The table lists outward shift of the neighbours and maximum shift of a host atom for 8 point defects in crystals that contain tungsten. All values were calculated with SevenNet-0 in SevenNet 0.13.0.

```
crystal,crystal structure,defect,mean outward shift of neighbours (Å),max. shift of a host atom (Å)
HfTi2WO8,Cmm2,"Ti vacancy (site 2 of 2), cell of 23 atoms",0.2,0.37
HfWO5,C2/m,"O vacancy (next to 2 Hf and 1 W), cell of 27 atoms",0.1,0.33
WB2,P6_3/mmc,"B vacancy (site 1 of 3), cell of 47 atoms",0.1,0.08
Hf2W2C3,R-3m,"C vacancy (next to 3 Hf and 3 W), cell of 27 atoms",0.1,0.14
WO3,Cmmm,"W vacancy, +0.75% biaxial strain in the (110) plane, cell of 31 atoms",0.0,0.21
Co4WMo,F-43m,"Co-on-Mo antisite, cell of 24 atoms",0.0,0.10
NbW3Mo3,R3m,"Mo vacancy (next to 3 Mo, 3 Nb and 2 W), cell of 27 atoms",-0.1,0.16
NbIr2WO8,Cmmm,"O vacancy (next to 2 Ir and 1 Nb), cell of 23 atoms",-0.4,0.54
```

The maximum shift of a host atom and the outward shift of the neighbours appear unrelated here. A mean maximum shift of a host atom of 0.36 Å is found for the 4 crystals that contain oxygen, against 0.12 Å for the rest.